Crystals with the wurtzite structure: minimum direct gap and density

We ran PBE+D4 calculations in VASP 6.6.1 for 7 crystals with the wurtzite structure and report their minimum direct gap and density in the following table.

```
crystal  minimum direct gap (eV)  density (g/cm³)
GaAs                         0.5             5.29
CdTe                         0.8             5.76
ZnO                          0.8             5.58
AlSb                         1.0             4.24
ZnSe                         1.3             5.27
SiC                          4.0             3.23
BN                           8.3             3.50
```

In most cases, the crystal with the higher density has the smaller minimum direct gap. Against the tendency, the minimum direct gap of CdTe is larger than that of GaAs (0.8 eV against 0.5 eV), even though CdTe has the higher density (5.76 g/cm³ against 5.29 g/cm³). The density ranges from 3.23 g/cm³ for SiC to 5.76 g/cm³ for CdTe.